## Lattice parameter a and formation energy across crystals of space group P-3m1 that contain germanium

For 6 crystals of space group P-3m1 that contain germanium, the table gives the lattice parameter a and formation energy as calculated with LDA in GPAW. Mean atomic masses come from the formulas, not from the calculations.

| crystal | mean atomic mass (u) | a (Å) | formation energy (eV/atom) |
|---|---|---|---|
| Ge3C | 57.5 | 3.70 | 1.047 |
| Al2Ge2O5 | 31.0 | 2.94 | -2.058 |
| Al2PdGe2 | 61.1 | 4.05 | -0.141 |
| Ge2Sb2S5 | 61.0 | 3.80 | -0.354 |
| ZnPtGe2 | 101.4 | 3.96 | -0.218 |
| Ga2Ge2S5 | 49.4 | 3.60 | -0.533 |

- The largest lattice parameter a belongs to Al2PdGe2 at 4.05 Å, the smallest lattice parameter a to Al2Ge2O5 at 2.94 Å.
- A higher mean atomic mass tends to go with a larger lattice parameter a.
- Compare ZnPtGe2 and Al2PdGe2: the mean atomic mass of ZnPtGe2 is higher (101.4 u against 61.1 u), but its lattice parameter a is smaller (3.96 Å against 4.05 Å).